The table below lists surface energy and work function for 12 films that contain aluminium. All values are calculated, using PBE in ABINIT.

\begin{tabular}{lrrrr}
\hline
crystal & crystal structure & film & surface energy (J/m²) & work function (eV) \\
\hline
MgAl4(10-11) & R-3m & 7.6 Å & 0.825 & 3.933 \\
AlAg(10-11) & R-3m & 5.1 Å & 0.777 & 4.287 \\
GaAlN2(10-10) & R-3m & 5.1 Å & 1.990 & 4.032 \\
TiAl2(100) & Cmmm & 7.9 Å & 1.747 & 4.213 \\
AlIn(101) & P4/mmm & 10.3 Å & 0.395 & 3.842 \\
AlCo2Bi(001) & P2\_1 & 10.0 Å & 0.760 & 4.055 \\
AlAu(010) & P2\_1/m & 7.0 Å & 0.991 & 4.227 \\
Al2Cu(0001) & CdI2 type & 6.2 Å & 1.138 & 4.359 \\
AlB2AsP2(11-20) & P3m1 & 5.2 Å & 0.983 & 5.327 \\
AlGa(100) & Aem2 & 4.6 Å & 0.677 & 4.362 \\
Al2Pt(110) & antifluorite & 6.3 Å & 1.377 & 4.535 \\
AlB2P3(11-20) & P3m1 & 5.1 Å & 1.028 & 5.306 \\
\hline
\end{tabular}

In this set, work function and surface energy look unrelated.